# Project table of crystals of two elements with density of states near the Fermi level and Fermi velocity

For this entry we calculated the density of states near the Fermi level and Fermi velocity of 10 crystals of two elements, using PBE as implemented in CP2K. Before these calculations, all structures had been relaxed with PBEsol. No calculation is needed for the mean atomic mass: it follows from the chemical formula.

```
crystal	structure	mean atomic mass (u)	DOS within 0.2 eV of the Fermi level (states/eV per atom)	mean Fermi velocity (×10⁵ m/s)
PtRh	P-3m1	149.0	1.768	3.277
PdIr	R-3m	149.3	1.221	4.114
RhIr3	I4/mmm	169.9	0.980	5.671
Cr2Tl	I4/mmm	102.8	0.919	2.988
AlRu	CsCl type	64.0	0.766	5.735
AgMo	P2_1/m	101.9	0.530	4.949
WP	I4_1md	107.4	0.522	4.852
TiN	rock salt	30.9	0.409	7.210
NbW3	Cmmm	161.1	0.400	7.475
PtTe2	CdI2 type	150.1	0.379	5.718
```

No crystal in the table has a Fermi velocity above that of NbW3 (7.475 ×10⁵ m/s) or below that of Cr2Tl (2.988 ×10⁵ m/s). If you sort by Fermi velocity, you will see the density of states near the Fermi level fall as the Fermi velocity rises for most of the crystals, though not for every one. Take PdIr (Fermi velocity 4.114 ×10⁵ m/s, density of states near the Fermi level 1.221 states/eV per atom) and Cr2Tl (Fermi velocity 2.988 ×10⁵ m/s, density of states near the Fermi level 0.919 states/eV per atom). The first has the higher Fermi velocity, but its density of states near the Fermi level is higher, which goes against the trend. RhIr3 and PtTe2 have nearly the same Fermi velocity, 5.671 ×10⁵ m/s and 5.718 ×10⁵ m/s, but clearly different values of the density of states near the Fermi level, 0.980 states/eV per atom and 0.379 states/eV per atom.